### Crystals that contain lead and their mean nearest-neighbour distance and effective hole mass

What we had here were 8 crystals that contain lead, and for each of them we calculated the mean nearest-neighbour distance and effective hole mass with PBEsol, using GPAW 26.7.0.

```
crystal      structure  mean nearest-neighbour distance (Å)  hole mass (mₑ)
Cs2SnPbBr6        P4/m                                3.073           0.128
Cd2PbSeS2         P3m1                                2.601           0.598
Cs2SnPbCl6       Fm-3m                                2.989           0.113
BaTi2PbO6       Pmc2_1                                2.033           0.876
LaTa3Pb3O12        R3m                                2.062           0.842
Cs3Sn2PbBr9      P-3m1                                3.123           0.056
CsRbPb2Br6      P4/mmm                                3.169           0.128
Zn5PbS6           P3m1                                2.358           0.535
```

- For effective hole mass, the range ran from 0.056 mₑ for Cs3Sn2PbBr9 up to 0.876 mₑ for BaTi2PbO6.
- As a tendency rather than a strict rule, the crystals with the larger effective hole masses had the smaller mean nearest-neighbour distances.
- One exception was CsRbPb2Br6 against Cs2SnPbCl6. CsRbPb2Br6 had the larger effective hole mass (0.128 mₑ against 0.113 mₑ), yet its mean nearest-neighbour distance was larger, 3.169 Å against 2.989 Å.
- Averaged over the 4 crystals that contain caesium, the effective hole mass came to 0.106 mₑ, and over the rest to 0.713 mₑ.